Band gap and mean nearest-neighbour distance in crystals of space group P-6m2

The band gap and mean nearest-neighbour distance shown here were calculated for 10 crystals of space group P-6m2 with GPAW at the PBEsol+D3(BJ) level. Mean atomic mass follows from the formula alone and is not a result of the calculations.

```
crystal    band gap (eV)  mean nearest-neighbour distance (Å)  mean atomic mass (u)
Ag2AuSb            0.000                               2.8525                133.62
Ag2AuSn            0.000                               2.8587                132.85
InAg2Au            0.000                               2.8547                131.88
Ag2AuBi            0.000                               2.8492                155.42
ZnSiN2             0.000                               1.7995                 30.37
ZnGeN2             0.000                               1.8623                 41.51
GaBPN              0.000                               1.8588                 31.38
Al2SeS             1.026                               2.3682                 41.25
CsBa2PBr2          1.123                               3.2911                 99.73
AlBN2              2.147                               1.6557                 16.45
```

In general, the mean nearest-neighbour distance increases with the mean atomic mass, though not in every case. Ag2AuBi and CsBa2PBr2 go against this. Ag2AuBi has the higher mean atomic mass (155.42 u against 99.73 u), yet its mean nearest-neighbour distance, 2.8492 Å, is smaller than that of CsBa2PBr2, 3.2911 Å. CsBa2PBr2 has the largest mean nearest-neighbour distance in the table (3.2911 Å), and AlBN2 has the smallest mean nearest-neighbour distance (1.6557 Å).